**Computed density, Debye temperature and maximum zone-centre phonon frequency without LO shift, crystals of space group Imm2**

This page collects density, Debye temperature and maximum zone-centre phonon frequency without LO shift for 15 crystals of space group Imm2. All values come from PBEsol calculations in VASP 6.6.1.

| crystal | density (g/cm³) | elastic Debye temperature (K) | max. phonon at Γ, no LO shift (cm⁻¹) |
|---|---|---|---|
| Si2N2O | 2.8 | 803.44 | 1064.06 |
| Hf4NbC3N2 | 12.4 | 581.16 | 641.83 |
| YScInN3 | 6.3 | 579.05 | 531.58 |
| Si3Ge2Sn | 4.2 | 388.22 | 452.71 |
| Si2Ge3Sn | 4.7 | 366.92 | 396.68 |
| Nb2AsP | 7.4 | 497.96 | 377.68 |
| GaIn2P3 | 4.6 | 330.41 | 360.48 |
| MgHg2S3 | 5.9 | 192.26 | 345.60 |
| AlIn2As3 | 5.1 | 273.93 | 339.19 |
| Hg3SeS2 | 7.7 | 157.79 | 272.58 |
| Ga2In3As5 | 5.5 | 268.35 | 249.24 |
| FeCoPt | 13.8 | 356.40 | 242.72 |
| GaIn2Sb3 | 5.7 | 209.29 | 204.17 |
| CdHg4Se5 | 7.5 | 151.75 | 183.07 |
| Cd4HgTe5 | 6.2 | 154.95 | 154.07 |

In most cases, a higher Debye temperature goes together with a higher maximum zone-centre phonon frequency without LO shift. Compare FeCoPt with MgHg2S3: FeCoPt has the higher Debye temperature, 356.40 K against 192.26 K, while its maximum zone-centre phonon frequency without LO shift of 242.72 cm⁻¹ is lower than the 345.60 cm⁻¹ of MgHg2S3.